### Computed change in volume per atom, density of states near the Fermi level and distance to the site's neighbours in potassium-doped crystals

The following 6 potassium-doped crystals are listed with their change in volume per atom, density of states near the Fermi level and distance to the site's neighbours, as calculated with PBEsol in the program GPAW 26.7.0.

```
crystal	crystal structure	defect	change in volume (%)	DOS within 0.4 eV of the Fermi level (states/eV per atom)	mean distance to neighbours (Å)
CsRb3	Fm-3m	K-doped, cell of 32 atoms	-1.11	0.941	4.746
BaAl4	I4/mmm	K-doped, cell of 25 atoms	-0.54	0.280	3.529
SrGa2	P6/mmm	K-doped, cell of 24 atoms	1.11	0.475	3.475
BaGa6Ir	P4/mmm	K-doped, cell of 32 atoms	-0.29	0.390	3.437
SrPd2Ge2	I4/mmm	K-doped, cell of 25 atoms	0.16	0.532	3.421
MoP	WC type	K-doped, cell of 36 atoms	2.66	0.411	2.601
```

Among these crystals, the density of states near the Fermi level is highest for K-doped CsRb3 and lowest for K-doped BaAl4, at 0.941 states/eV per atom and 0.280 states/eV per atom respectively. The density of states near the Fermi level does not follow the distance to the site's neighbours in any clear way for these crystals.